Table of maximum gap near the Fermi level and substitution energy for point defects in crystals that contain calcium

Here are 12 point defects in crystals that contain calcium. The columns show maximum gap near the Fermi level and substitution energy. These are calculated values. The method is PBEsol, and the program is VASP.

| crystal | crystal structure | defect | max. gap near the Fermi level (eV) | substitution energy (eV) |
|---|---|---|---|---|
| CaCl2 | Pnnm | Br-doped, cell of 24 atoms | 5.08 | 0.4 |
| NaCaSiHO4 | P2_1 | Li-doped, cell of 32 atoms | 4.64 | -0.3 |
| CaSiO3 | P-1 | Ga-doped, cell of 30 atoms | 4.57 | 5.9 |
| CaF2 | fluorite | Gd-doped, cell of 24 atoms | 3.66 | 2.0 |
| Ba2CaWO6 | I4/m | La-doped, cell of 30 atoms | 2.98 | 0.0 |
| CaZrTa2O8 | C2 | Mo-doped, cell of 24 atoms | 2.19 | 3.5 |
| Ca2NCl | R-3m | O-doped, cell of 28 atoms | 2.17 | -2.6 |
| CaMo2PbO8 | I-4 | Nb-doped, cell of 24 atoms | 2.00 | -0.4 |
| CaIn2O4 | spinel | Sc-doped, cell of 28 atoms | 1.98 | -0.2 |
| SrCaOsH6 | F-43m | Re-doped, cell of 36 atoms | 1.89 | 2.1 |
| Ca2Ta2O7 | Fd-3m | S-doped, cell of 44 atoms | 1.84 | 4.5 |
| CaPbS2 | R-3m | Sc-doped, cell of 28 atoms | 1.55 | 1.2 |

Ga-doped CaSiO3 has the highest substitution energy in the table, at 5.9 eV. O-doped Ca2NCl has the lowest, at -2.6 eV. The substitution energy and the maximum gap near the Fermi level show no clear relation in this table. Defects are treated as neutral. Any atom added or removed is exchanged with its pure element.